The following table gives the formation energy and mean nearest-neighbour distance of 12 crystals of space group P-42m. The values are results of LDA calculations carried out in VASP 6.6.1.

| crystal | formation energy (eV/atom) | mean nearest-neighbour distance (Å) |
|---|---|---|
| MgCd5As4 | 0.03 | 2.688 |
| SiGeSn2Te8 | 0.07 | 2.672 |
| Mg5CdAs4 | -0.38 | 2.635 |
| ZrHf2TiSe8 | -1.02 | 2.566 |
| MgZn2As2P4 | 0.05 | 2.444 |
| ZrHf2TiS8 | -1.43 | 2.431 |
| Si14SnPb | 0.12 | 2.387 |
| Si14GeSn | 0.04 | 2.364 |
| Zn2GeSe2S2 | -0.57 | 2.300 |
| Si14SnC | 0.10 | 2.224 |
| ZrHf2TiO8 | -3.83 | 1.977 |
| GeSnC6 | 1.22 | 1.751 |

The formation energy ranges from -3.83 eV/atom for ZrHf2TiO8 to 1.22 eV/atom for GeSnC6. Whether the formation energy is high or low tells little about the mean nearest-neighbour distance of these crystals. Each step down the group gives a higher value of formation energy: ZrHf2TiO8 -3.83 eV/atom, ZrHf2TiS8 -1.43 eV/atom, ZrHf2TiSe8 -1.02 eV/atom.

These results do not indicate which of the crystals can be prepared. Some of them have so far existed only on paper.